## Computed distance to the site's neighbours, substitution energy, change in volume per atom and density of states near the Fermi level for gold-doped crystals

Here we summarize HSE06 calculations in the unnamed code of the distance to the site's neighbours, substitution energy, change in volume per atom and density of states near the Fermi level for 12 gold-doped crystals.

| crystal | crystal structure | defect | mean distance to neighbours (Å) | substitution energy (eV) | change in volume (%) | DOS within 0.4 eV of the Fermi level (states/eV per atom) |
|---|---|---|---|---|---|---|
| HfN | rock salt | Au-doped, cell of 54 atoms | 2.43 | 5.9 | 0.8 | 0.2 |
| Pd2Si | P-62m | Au-doped, cell of 27 atoms | 2.52 | 1.4 | 0.8 | 0.1 |
| MoP2 | Cmc2_1 | Au-doped, cell of 36 atoms | 2.59 | 4.5 | 1.7 | 0.1 |
| AlRu | CsCl type | Au-doped, cell of 32 atoms | 2.60 | 3.1 | 1.1 | 0.6 |
| AlIr | CsCl type | Au-doped, cell of 32 atoms | 2.62 | 2.9 | 1.3 | 0.2 |
| Cu3Pd | Cu3Au type | Au-doped, cell of 32 atoms | 2.65 | 0.2 | 0.5 | 0.2 |
| AlPd | CsCl type | Au-doped, cell of 32 atoms | 2.69 | 1.3 | 0.7 | 0.3 |
| Pt2Si | P31m | Au-doped, cell of 27 atoms | 2.82 | 0.8 | 0.7 | 0.1 |
| AgPt3 | Cu3Au type | Au-doped, cell of 32 atoms | 2.83 | 0.2 | 0.5 | 0.6 |
| InPd3 | I4/mmm | Au-doped, cell of 32 atoms | 2.86 | 0.2 | 0.6 | 0.3 |
| Ti | hcp | Au-doped, cell of 36 atoms | 2.90 | -0.5 | -0.2 | 0.7 |
| Sb | R-3m | Au-doped, cell of 32 atoms | 2.99 | 0.7 | -2.1 | 0.2 |

On the whole, a larger distance to the site's neighbours goes with a lower substitution energy, but not in every case. Compare Au-doped AlRu and Au-doped Pd2Si. The distance to the site's neighbours is larger for Au-doped AlRu (2.60 Å against 2.52 Å), but the substitution energy of Au-doped AlRu is higher (3.1 eV against 1.4 eV), contrary to the trend. The distance to the site's neighbours spans from 2.43 Å for Au-doped HfN to 2.99 Å for Au-doped Sb. The defects are neutral, and their energies are for atoms exchanged with the pure elements.